This table covers 8 crystals that contain selenium. For each crystal it gives the Young's modulus, elastic constant C44 and elastic constant C13. The values come from calculations with PBE+D3(BJ) in the unnamed code.

| crystal | structure | Young's modulus (GPa) | C44 (GPa) | C13 (GPa) |
|---|---|---|---|---|
| Al2TeSe | P-6m2 | 42.53 | 8.7 | 9.69 |
| HfSn3Se8 | P-3m1 | 47.40 | 10.8 | 17.27 |
| TaSnSe4 | P-3m1 | 63.44 | 13.8 | 14.08 |
| HfSeS | P3m1 | 65.58 | 12.7 | 8.39 |
| Ta3NbSeS7 | P3m1 | 91.59 | 19.7 | 12.18 |
| Mo2TeSeS2 | R3m | 101.89 | 22.9 | 18.86 |
| WTeSe | P-6m2 | 104.05 | 27.1 | 14.30 |
| WMoSeS3 | P3m1 | 110.64 | 21.7 | 11.22 |

The Young's modulus ranges from 42.53 GPa for Al2TeSe to 110.64 GPa for WMoSeS3. As a rule, a higher Young's modulus goes with a higher elastic constant C44 in this table. The tendency does not hold for HfSeS and TaSnSe4. The Young's modulus of HfSeS is 65.58 GPa, that of TaSnSe4 is 63.44 GPa. The elastic constant C44 of HfSeS is 12.7 GPa, that of TaSnSe4 is 13.8 GPa, so it is lower for HfSeS. Split the table into two groups. The 4 crystals that contain sulfur have a mean Young's modulus of 92.42 GPa. The rest have a mean of 64.36 GPa.